We calculated the formation energies of 12 crystals of space group C2. The method was PBE, and the program was GPAW 26.7.0. Unlike the other columns, the mean atomic mass is not computed. It is fixed by the composition.

```
crystal        formation energy (eV/atom)  mean atomic mass (u)
Hf3WSi2                            −0.564                 129.2
CdHg5S6                            −0.231                 109.0
Al3GaBi2Sb2                        −0.066                 101.5
Al2In6Sb5As3                       −0.186                  98.5
Ag2P2Te5S                           0.043                  94.8
Al2GaInSb2As2                      −0.243                  79.0
TaNbC2                             −0.144                  74.5
Al2Cu2TeSe3                        −0.546                  68.2
Al8Cu3Ir                           −0.291                  49.9
TiNbSi3Ge                          −0.495                  49.6
Al8CoCu3                           −0.222                  38.8
Si3Ge3N8                           −0.419                  29.6
```

Of all crystals listed, Ag2P2Te5S has the highest formation energy (0.043 eV/atom). Hf3WSi2 has the lowest formation energy (−0.564 eV/atom). Formation energy and mean atomic mass show no clear relation in this table. The 3 crystals that contain silicon have a mean formation energy of −0.493 eV/atom. For the others, the mean is −0.210 eV/atom.